**Calculated densities of states near the Fermi level of crystals that contain iridium**

The densities of states near the Fermi level of 7 crystals that contain iridium are shown below. They were computed with Quantum ESPRESSO at the BLYP level. Structure relaxation was done earlier, with PBEsol. The mean atomic mass was not computed in the calculations. It is derived from the formula.

| crystal | structure | mean atomic mass (u) | DOS within 0.2 eV of the Fermi level (states/eV per atom) |
|---|---|---|---|
| CoNi2IrSi4 | Pm | 60 | 0.4 |
| ZrTiIr4 | F-43m | 151 | 1.1 |
| Al3NiRhIr | P4mm | 72 | 0.4 |
| CuIr2 | I4/mcm | 149 | 1.4 |
| LaIrSi3 | I4mm | 83 | 0.3 |
| MnGa2Ir | P4/mmm | 97 | 0.4 |
| GaIr3Ge2 | P6/mmm | 132 | 0.5 |

The table shows a tendency. The higher the mean atomic mass, the higher the density of states near the Fermi level, in most cases. The tendency does not hold for LaIrSi3 and CoNi2IrSi4. The mean atomic mass of LaIrSi3 is higher: 83 u against 60 u. But its density of states near the Fermi level is lower: 0.3 states/eV per atom against 0.4 states/eV per atom. Among these crystals, the density of states near the Fermi level is highest for CuIr2 and lowest for LaIrSi3. The values are 1.4 states/eV per atom and 0.3 states/eV per atom.